## Crystals of four elements compared by Young's modulus and elastic constant C44

The table below lists the Young's modulus and elastic constant C44 of 9 crystals of four elements. I calculate all values with PET-OMat-S in UPET 0.3.1.

| crystal | structure | Young's modulus (GPa) | C44 (GPa) |
|---|---|---|---|
| LuCo2GeSn | I4mm | 125 | 54 |
| LaFe2BiO6 | R-3 | 123 | 38 |
| Mg6Cd2Se3S5 | P3m1 | 47 | 16 |
| Ti4ZnSiC2 | P-6m2 | 213 | 73 |
| Pt2Ir2SiGe | P3m1 | 162 | 84 |
| Li2MnZnO4 | P-6m2 | 97 | 56 |
| TaNbCo9W | R3m | 304 | 106 |
| Al4Ni3Cu2Pt | P3m1 | 122 | 41 |
| SmTi2AlN | P4/mmm | 153 | 42 |

The Young's modulus is highest for TaNbCo9W, at 304 GPa, and lowest for Mg6Cd2Se3S5, at 47 GPa. As a rule, though not a strict one, a crystal with a higher elastic constant C44 also has a higher Young's modulus. Compare Li2MnZnO4 with LaFe2BiO6. The elastic constant C44 is 56 GPa for Li2MnZnO4 and 38 GPa for LaFe2BiO6. The Young's modulus is 97 GPa and 123 GPa. So Li2MnZnO4 has the higher elastic constant C44 and yet the lower Young's modulus.

Whether all of these crystals can be made is not something these calculations show, and some exist only on paper.